## Table of mean nearest-neighbour distance, band gap and surface energy for films that contain sodium

This table lists the mean nearest-neighbour distance, band gap and surface energy of 14 films that contain sodium, calculated with r2SCAN in the unnamed plane-wave code.

| crystal | crystal structure | film | mean nearest-neighbour distance (Å) | band gap (eV) | surface energy (J/m²) |
|---|---|---|---|---|---|
| NaPb3(111) | Cu3Au type | 16.8 Å | 3.3321 | 0.000 | 0.35 |
| Na6ZnSn2(010) | C2/m | 8.2 Å | 2.9035 | 0.000 | 0.47 |
| Na3Bi(110) | Fm-3m | 8.1 Å | 3.1555 | 0.000 | 0.43 |
| Th3Na(111) | Cu3Au type | 14.3 Å | 3.4363 | 0.000 | 0.84 |
| Na2CdSi(110) | F-43m | 7.4 Å | 2.8873 | 0.000 | 0.48 |
| Na2LiRh3O6(010) | C2/m | 14.1 Å | 2.0793 | 0.182 | 2.02 |
| NaCrSe2(11-20) | R-3m | 7.4 Å | 2.5686 | 0.416 | 0.75 |
| BaNaP(10-10) | P-62m | 20.4 Å | 3.0732 | 0.862 | 0.64 |
| NaSnP(11-20) | P6_3mc | 7.9 Å | 2.6433 | 1.198 | 0.62 |
| Na2HfZnO4(010) | C2/m | 7.8 Å | 2.0756 | 2.083 | 1.68 |
| NaNbO3(11-20) | R3c | 8.2 Å | 1.9412 | 3.327 | 1.11 |
| Na5LiC6(010) | Imm2 | 18.2 Å | 1.8824 | 3.630 | 0.45 |
| KNa2AsO4(100) | I-42m | 5.7 Å | 1.9325 | 4.003 | 0.54 |
| NaMgF3(001) | Pnma | 10.7 Å | 2.0152 | 6.844 | 0.79 |

The mean nearest-neighbour distance and the band gap mostly move in opposite directions, so a larger mean nearest-neighbour distance usually means a smaller band gap. Not every pair fits. The mean nearest-neighbour distance of BaNaP(10-10) is larger than that of Na2CdSi(110) (3.0732 Å against 2.8873 Å), and still the band gap of BaNaP(10-10) is larger (0.862 eV against 0.000 eV). NaSnP(11-20) breaks the pattern too when set against Na2LiRh3O6(010). Its mean nearest-neighbour distance is larger (2.6433 Å compared with 2.0793 Å), but the band gap of NaSnP(11-20) (1.198 eV) is larger than that of Na2LiRh3O6(010) (0.182 eV).